Table of work function, density of states near the Fermi level and surface energy for films with (100) faces that contain molybdenum

The following table holds calculated values. It gives the work function, density of states near the Fermi level and surface energy for 15 films with (100) faces that contain molybdenum. The calculations used PBEsol in Quantum ESPRESSO.

| crystal | crystal structure | film | work function (eV) | DOS within 0.2 eV of the Fermi level (states/eV per atom) | surface energy (J/m²) |
|---|---|---|---|---|---|
| WMo2(100) | Fmmm | 7.8 Å | 4.19 | 1.114 | 3.87 |
| TiMo5(100) | P2/m | 8.2 Å | 3.93 | 0.955 | 3.53 |
| Hf2Mo2CN(100) | Cmmm | 7.0 Å | 3.78 | 0.931 | 2.37 |
| W2Mo3(100) | C2/m | 12.8 Å | 4.21 | 0.739 | 3.42 |
| TiMo6(100) | C2/m | 8.9 Å | 4.14 | 0.736 | 3.29 |
| Ta2WMo2(100) | C2/m | 13.0 Å | 4.07 | 0.701 | 3.26 |
| WMoC(100) | Pca2_1 | 6.0 Å | 4.36 | 0.689 | 3.48 |
| WMoB2(100) | I-4m2 | 7.8 Å | 4.65 | 0.649 | 4.06 |
| WMo3N2(100) | Imm2 | 8.4 Å | 4.12 | 0.632 | 2.33 |
| TiRuMo2N2(100) | Imm2 | 8.3 Å | 4.09 | 0.585 | 1.98 |
| WMoSi2Ge2(100) | C2/m | 12.0 Å | 4.48 | 0.567 | 2.19 |
| ZrMoTe8(100) | P422 | 19.4 Å | 4.86 | 0.566 | 0.25 |
| TaMoN2(100) | Imm2 | 7.2 Å | 3.95 | 0.536 | 2.89 |
| CoMoGe2(100) | P2_1 | 14.5 Å | 4.61 | 0.528 | 1.79 |
| MoP2(100) | C2/m | 14.7 Å | 4.65 | 0.341 | 1.74 |

As a rule, a higher density of states near the Fermi level goes with a higher surface energy in this table. Hf2Mo2CN(100) and WMoB2(100) go against this tendency. The density of states near the Fermi level of Hf2Mo2CN(100) is higher, at 0.931 states/eV per atom against 0.649 states/eV per atom. Yet its surface energy is lower, at 2.37 J/m² against 4.06 J/m². The tendency also fails for TiRuMo2N2(100) and TaMoN2(100). Here TiRuMo2N2(100) has a higher density of states near the Fermi level (0.585 states/eV per atom versus 0.536 states/eV per atom). Its surface energy, however, is lower (1.98 J/m² versus 2.89 J/m²). WMo2(100) has the highest density of states near the Fermi level in the table, at 1.114 states/eV per atom. MoP2(100) has the lowest, at 0.341 states/eV per atom.